### Change in volume per atom and distance to the site's neighbours of point defects in crystals that contain cadmium

This table contains 15 point defects in crystals that contain cadmium. Their change in volume per atom and distance to the site's neighbours were computed with PBE in Quantum ESPRESSO 7.5.

\begin{tabular}{lrrrr}
\hline
crystal & crystal structure & defect & change in volume (\%) & mean distance to neighbours (Å) \\
\hline
Mg4CdS5 & R3m & 6.67\% I & 4.76 & 2.99 \\
Zn5CdO6 & P3m1 & Cl-doped, cell of 36 atoms & 3.97 & 2.46 \\
Zn3Cd2SeS4 & R3m & Br-doped, cell of 30 atoms & 3.42 & 2.75 \\
Mg2Zn3CdO6 & P3m1 & P-doped, cell of 36 atoms & 2.50 & 2.42 \\
CdO & P4\_2/mnm & F-doped, cell of 32 atoms & 1.26 & 2.43 \\
Cd3Hg2Te5 & R3m & Cl-doped, cell of 30 atoms & 1.19 & 3.12 \\
ZnCdSeS & P3m1 & 11.1\% Sb & 1.18 & 2.76 \\
CsCdF3 & cubic perovskite & Ba-doped, cell of 40 atoms & 0.92 & 3.00 \\
Mn3Cd2O8 & P6\_3mc & N-doped, cell of 26 atoms & 0.16 & 1.87 \\
HgCdSe2 & P-4m2 & Ga-doped, +0.5\% biaxial strain in the (001) plane, cell of 32 atoms & -0.52 & 2.51 \\
Zn3Cd2O5 & R3m & Al-doped, cell of 30 atoms & -0.78 & 1.83 \\
CdPbTeSe & R3m & 25\% Au, −0.5\% biaxial strain in the (0001) plane & -1.51 & 2.93 \\
In2CdO4 & spinel & Ga-doped, cell of 28 atoms & -1.57 & 1.97 \\
Zn2CdTe3 & P3m1 & 8.33\% As & -2.36 & 2.50 \\
Cd3Hg4Te7 & R3m & 14.3\% P & -4.72 & 2.64 \\
\hline
\end{tabular}

The change in volume per atom and the distance to the site's neighbours vary largely independently of each other in the table. The largest distance to the site's neighbours in the table is found for Cl-doped Cd3Hg2Te5 (3.12 Å), the smallest for Al-doped Zn3Cd2O5 (1.83 Å). The mean distance to the site's neighbours is 2.16 Å among the 6 crystals that contain oxygen and 2.80 Å among the others.